**Calculated band gaps of crystals that contain sodium**

The table lists the band gaps of 14 crystals that contain sodium, as calculated at the PBEsol level with GPAW. The calculations were based on structures relaxed in advance with PBE. Unlike the other quantities, the mean atomic mass follows from the composition alone and was not obtained from the calculations.

```
crystal,band gap (eV),mean atomic mass (u)
Na2O (P6_3/mmc),1.5,20.7
Na2SO (P31m),1.0,23.5
NaLiNb2O6 (Cmmm),1.6,31.2
NaBiF4 (R-3m),4.3,51.3
NaLiO (I4/mmm),1.6,15.3
Cs2NaInF6 (Fm-3m),5.2,51.8
Na2CoSnO4 (C2/m),0.0,36.0
NaTaO3 (Pnma),2.5,50.4
NaCrN2 (I-42d),0.0,25.8
NaCl (NiAs type),4.2,29.2
NaPdPtSb (P3m1),0.0,111.6
NaZr2CoH11 (C2/m),0.0,18.4
NaLiMn2Se4 (Pm),0.0,57.0
Na2O (antifluorite),1.8,20.7
```

For the crystals listed, the mean atomic mass does not follow the band gap in any evident way. No conclusion on whether each of these crystals can be made is drawn from calculations of this kind. Some exist only on paper.